Table of change in volume per atom, substitution energy and distance to the site's neighbours for point defects in crystals that contain silicon

Each of the 7 point defects in crystals that contain silicon in this table comes with its change in volume per atom, substitution energy and distance to the site's neighbours, as calculated with MACE-MPA-0 in MACE.

```
crystal    crystal structure                      defect  change in volume (%)  substitution energy (eV)  mean distance to neighbours (Å)
ZnSiN2                   R3m   C-doped, cell of 28 atoms                   0.5                       2.5                           1.7535
Ge2SiN4                I-42d   C-doped, cell of 28 atoms                   0.7                       2.2                           1.8718
KAlSiO4                 P31c  In-doped, cell of 42 atoms                   4.5                       6.7                           2.0283
Zr2SiGeO8                I-4  Ta-doped, cell of 24 atoms                  -2.8                       1.7                           2.1424
TaInSi2O8              I-4m2  Ti-doped, cell of 48 atoms                  -1.6                      -3.9                           2.1453
Si5Ge                  P-3m1  As-doped, cell of 48 atoms                  -0.2                       0.1                           2.4471
Co3PtSi4                  R3  Ga-doped, cell of 32 atoms                   2.3                       2.7                           2.6604
```

Crystals with a higher substitution energy tend to have a larger change in volume per atom as well, though not in every case. C-doped ZnSiN2 and C-doped Ge2SiN4 go against this trend. C-doped ZnSiN2 has the higher substitution energy (2.5 eV against 2.2 eV), yet its change in volume per atom is smaller, at 0.5 % against 0.7 %. For these defects, which are neutral, the energies are given for atoms exchanged with the pure elements.